Computed volume per atom and density for crystals of two elements

For 11 crystals of two elements, the table lists volume per atom and density. These are calculated values, obtained with BLYP+D4 in the unnamed code. The mean atomic mass isn't a calculated result, of course: it follows directly from the formula.

| crystal | structure | volume per atom (Å³) | density (g/cm³) | mean atomic mass (u) |
|---|---|---|---|---|
| MgO2 | Pa-3 | 9.62 | 3.24 | 19 |
| NiO | rock salt | 9.44 | 6.57 | 37 |
| CoO | rock salt | 9.59 | 6.49 | 37 |
| ScS | rock salt | 17.38 | 3.68 | 39 |
| GaN | zinc blende | 11.41 | 6.09 | 42 |
| InP | rock salt | 21.10 | 5.74 | 73 |
| HgS | zinc blende | 26.69 | 7.24 | 116 |
| MoTe2 | P6_3/mmc | 25.20 | 7.71 | 117 |
| CdTe | zinc blende | 35.14 | 5.67 | 120 |
| CuPt | R-3m | 13.85 | 15.50 | 129 |
| PbSe | CsCl type | 26.94 | 8.82 | 143 |

The table suggests that the volume per atom tends to be larger in crystals whose mean atomic mass is higher, at least as a rule. CuPt has a higher mean atomic mass than HgS (129 u against 116 u), but its volume per atom, 13.85 Å³, is smaller than that of HgS, 26.69 Å³. The volume per atom ranges from 9.44 Å³ for NiO up to 35.14 Å³ for CdTe.